## Crystals that contain boron: volume per atom and density

For 21 crystals that contain boron, the table gives the volume per atom and density as calculated with PBEsol. The calculations were run in VASP. The mean atomic mass column does not come from the calculations but from the chemical formula.

<table>
<tr><th>crystal</th><th>structure</th><th>volume per atom (Å³)</th><th>mean atomic mass (u)</th><th>density (g/cm³)</th></tr>
<tr><td>Hf8BN3O4</td><td>R-3m</td><td>11.67</td><td>97</td><td>13.735</td></tr>
<tr><td>Hf3CoRu2B3</td><td>Amm2</td><td>12.30</td><td>92</td><td>12.439</td></tr>
<tr><td>FeWMoB2</td><td>Cmmm</td><td>10.25</td><td>71</td><td>11.572</td></tr>
<tr><td>Lu2Co3Ru3B4</td><td>Cmmm</td><td>11.59</td><td>73</td><td>10.429</td></tr>
<tr><td>Rh5B4</td><td>P6_3/mmc</td><td>10.60</td><td>62</td><td>9.708</td></tr>
<tr><td>Ni3PdB2</td><td>Pm</td><td>9.94</td><td>51</td><td>8.464</td></tr>
<tr><td>Nb2B</td><td>I4/mcm</td><td>13.42</td><td>66</td><td>8.111</td></tr>
<tr><td>B2BiAs</td><td>P-4m2</td><td>16.68</td><td>76</td><td>7.603</td></tr>
<tr><td>AuBS2</td><td>P3m1</td><td>15.68</td><td>68</td><td>7.197</td></tr>
<tr><td>VGe2B</td><td>R3m</td><td>13.65</td><td>52</td><td>6.298</td></tr>
<tr><td>In4B2Sb2AsP3</td><td>Cm</td><td>20.97</td><td>74</td><td>5.888</td></tr>
<tr><td>B3SbAs2</td><td>Imm2</td><td>14.98</td><td>51</td><td>5.619</td></tr>
<tr><td>InB6Sb5P2</td><td>R3m</td><td>17.99</td><td>61</td><td>5.607</td></tr>
<tr><td>In5BP3N3</td><td>Cm</td><td>17.96</td><td>60</td><td>5.547</td></tr>
<tr><td>B4SbAs2P</td><td>P-42m</td><td>14.08</td><td>43</td><td>5.098</td></tr>
<tr><td>Ti5NiSi2B</td><td>Amm2</td><td>13.48</td><td>41</td><td>4.997</td></tr>
<tr><td>Al3Ga2BSb6</td><td>Cm</td><td>26.87</td><td>80</td><td>4.953</td></tr>
<tr><td>ScGaBN3</td><td>Cm</td><td>10.13</td><td>28</td><td>4.577</td></tr>
<tr><td>Al3B2SbAs4</td><td>Cm</td><td>20.21</td><td>52</td><td>4.306</td></tr>
<tr><td>Al2B2AsN3</td><td>P3m1</td><td>10.27</td><td>24</td><td>3.890</td></tr>
<tr><td>AlB5Sb2N4</td><td>Cm</td><td>13.85</td><td>32</td><td>3.803</td></tr>
</table>

There is a general tendency for the mean atomic mass and the density to rise together, though not in every case. Compare Al3Ga2BSb6 and Ni3PdB2: the mean atomic mass is higher for Al3Ga2BSb6 (80 u, against 51 u), but the density is lower (4.953 g/cm³, against 8.464 g/cm³). Al3Ga2BSb6 is the less dense of the two even though its atoms are heavier, because they take up more room: a volume per atom of 26.87 Å³ against 9.94 Å³ for Ni3PdB2. If you separate the 4 crystals that contain aluminium from the others, the mean density comes to 4.238 g/cm³ for them and 7.817 g/cm³ for the rest. Rh5B4 and InB6Sb5P2 have nearly the same mean atomic mass (62 u and 61 u), but clearly different densities: 9.708 g/cm³ against 5.607 g/cm³.